This table contains calculated net spin moments per atom for 13 crystals that contain manganese. Method: r2SCAN. Program: VASP 6.6.1. Mean atomic masses are taken from the formulas, not from the calculations.

| crystal | structure | net moment per atom (μB) | mean atomic mass (u) |
|---|---|---|---|
| Mn2Fe4CoNi | P4mm | 2.56 | 56 |
| Mn3Co2Ni7 | P2/m | 1.61 | 58 |
| ScMn2AlC | P4/mmm | 1.48 | 39 |
| Mn3CuO4 | Fmmm | 1.33 | 37 |
| MnAg3 | Cu3Au type | 1.15 | 95 |
| MnSbS2Br | C2/m | 1.00 | 64 |
| MnAl3 | Cu3Au type | 0.84 | 34 |
| LaMnO3 | Pnma | 0.80 | 48 |
| MgMnO3 | cubic perovskite | 0.60 | 25 |
| MnWB4 | P2_1/m | 0.44 | 47 |
| CaMn2Si4O12 | C2 | 0.42 | 24 |
| Ti2MnNiO6 | R3 | 0.30 | 31 |
| MnF2 | rutile | 0.00 | 31 |

- The net spin moment per atom is largest for Mn2Fe4CoNi (2.56 μB) and smallest for MnF2 (0.00 μB).
- Where the net spin moment per atom is larger, the mean atomic mass is mostly higher as well.
- Against the trend, Mn2Fe4CoNi, although its net spin moment per atom (2.56 μB) is larger than that of MnAg3 (1.15 μB), has a mean atomic mass of 56 u, which is lower than the 95 u of MnAg3.
- ScMn2AlC and MnSbS2Br also depart from the tendency. ScMn2AlC has the larger net spin moment per atom (1.48 μB vs. 1.00 μB) but the lower mean atomic mass (39 u vs. 64 u).
- Averaged over the 3 crystals that contain nickel, the net spin moment per atom is 1.49 μB. Over the others it is 0.81 μB.